## Table of formation energy, volume per atom and density for crystals that contain mercury

The table lists the formation energy, volume per atom and density of 16 crystals that contain mercury, as calculated with PBEsol in the unnamed code. The mean atomic mass is not a calculated result but follows from the formula.

```
crystal               mean atomic mass (u)  formation energy (eV/atom)  volume per atom (Å³)  density (g/cm³)
HgSnPb2 (Cm)                         183.4                        0.00                  27.5            11.08
HgSe (I4/mmm)                        139.8                       −0.04                  23.0            10.07
MgHg7O8 (P3m1)                        97.3                       −0.50                  16.5             9.78
CaHgBiF (P4/nmm)                     117.2                       −1.52                  22.6             8.61
Hg2SnPbS4 (Cmmm)                     106.9                       −0.30                  22.2             7.98
Hg3Te2Se (P3m1)                      156.0                       −0.16                  32.6             7.95
Hg3SeS2 (Cc)                         124.1                       −0.20                  26.5             7.79
Hg4SeS3 (P3m1)                       122.2                       −0.20                  26.2             7.74
Hg4TeS3 (P-43m)                      128.3                       −0.16                  27.5             7.74
Hg6TeS5 (C2)                         124.3                       −0.18                  26.7             7.73
HgSnPb2S4 (P2/m)                     107.7                       −0.40                  23.7             7.54
CdHg3Te4 (P-4m2)                     153.1                       −0.20                  34.5             7.38
Zn2CdHg3Se3S3 (P31m)                  98.2                       −0.43                  24.7             6.60
Cu2HgSnSe4 (I-42m)                    95.3                       −0.26                  24.1             6.56
SrHgF3 (R3c)                          69.0                       −2.55                  18.8             6.11
Mg2CdHg2Te5 (C222_1)                 120.0                       −0.46                  34.0             5.87
```

HgSnPb2 has the highest formation energy of the table, 0.00 eV/atom, and SrHgF3 the lowest, −2.55 eV/atom. Where the formation energy is higher, the mean atomic mass is usually higher too. An exception is Cu2HgSnSe4: its formation energy is higher than that of CaHgBiF (−0.26 eV/atom against −1.52 eV/atom), yet its mean atomic mass is lower (95.3 u against 117.2 u). Whether all of these crystals can be made is not shown by calculations of this kind. Some of them exist only on paper.